For 13 crystals that contain arsenic, transverse speed of sound, formation energy, effective hole mass and volume per atom were calculated with r2SCAN in VASP. The table sums up what came out.

| crystal | transverse speed of sound (km/s) | formation energy (eV/atom) | hole mass (mₑ) | volume per atom (Å³) |
|---|---|---|---|---|
| Sr3As2 (Immm) | 1.9 | -1.25 | 0.7 | 40.4 |
| Cd2Si2Sb3As (C2) | 2.3 | -0.03 | 0.1 | 28.7 |
| Al4Sb3As (P-43m) | 2.9 | -0.32 | 0.2 | 27.8 |
| Al3GaSb3As (Pm) | 2.8 | -0.30 | 0.2 | 27.6 |
| AlInAs2 (P3m1) | 2.7 | -0.48 | 0.2 | 25.5 |
| MgHgGe2As4 (I-4) | 2.3 | -0.19 | 0.1 | 25.0 |
| Ga2CdGeAs4 (I-42m) | 2.7 | -0.29 | 0.1 | 24.0 |
| Mg2SiGeAs4 (I-4) | 2.8 | -0.40 | 0.2 | 24.0 |
| Al6SbAs5 (P3m1) | 3.3 | -0.54 | 0.3 | 23.9 |
| Al4SbAs2P (P3m1) | 3.4 | -0.51 | 0.3 | 23.8 |
| Al4As3P (P-43m) | 3.7 | -0.66 | 0.3 | 22.2 |
| Al2AsP (R3m) | 4.0 | -0.68 | 0.3 | 21.6 |
| PbSbAsO6 (P312) | 2.8 | -1.52 | 0.6 | 13.7 |

Al2AsP comes out on top for transverse speed of sound with 4.0 km/s, while Sr3As2 sits at the bottom with 1.9 km/s. Sorting by transverse speed of sound mostly sorts by volume per atom in reverse: crystals with a higher transverse speed of sound generally show a smaller volume per atom. Compare Al4Sb3As with Ga2CdGeAs4: Al4Sb3As has the higher transverse speed of sound, 2.9 km/s against 2.7 km/s, and still its volume per atom is larger, 27.8 Å³ against 24.0 Å³.